# Crystals that contain sulfur: maximum zone-centre phonon frequency without LO shift, bulk modulus and Young's modulus

Listed below are maximum zone-centre phonon frequency without LO shift, bulk modulus and Young's modulus of 9 crystals that contain sulfur. All values were calculated with MACE-MPA-0 using MACE 0.3.16.

```
crystal     structure  max. phonon at Γ, no LO shift (cm⁻¹)  bulk modulus (GPa)  Young's modulus (GPa)
Ta3Nb3C2S4      P-3m1                                571.44                 174                 117.55
Zr2TeSO2         P2_1                                474.81                 113                  88.90
Fe2HgS4        spinel                                367.87                  91                  59.55
BaCd3S4         Pm-3m                                306.86                  54                  60.16
La2CdS4        spinel                                293.03                  52                  43.27
Zn3Hg2Se4S        R3m                                284.53                  51                  50.90
Zn2Cd4Se5S       P3m1                                263.21                  46                  44.03
CdCuSeS          Pmm2                                258.11                  54                  37.46
Sn3Te2S         P-3m1                                182.25                  42                  52.30
```

Maximum zone-centre phonon frequency without LO shift and bulk modulus tend to rise together in this table. The tendency fails for Zn3Hg2Se4S and CdCuSeS: maximum zone-centre phonon frequency without LO shift 284.53 cm⁻¹ against 258.11 cm⁻¹, bulk modulus 51 GPa against 54 GPa. The crystal with the higher maximum zone-centre phonon frequency without LO shift, Zn3Hg2Se4S, has the lower bulk modulus. Ta3Nb3C2S4 has the highest maximum zone-centre phonon frequency without LO shift in the table, 571.44 cm⁻¹. The lowest belongs to Sn3Te2S, with 182.25 cm⁻¹.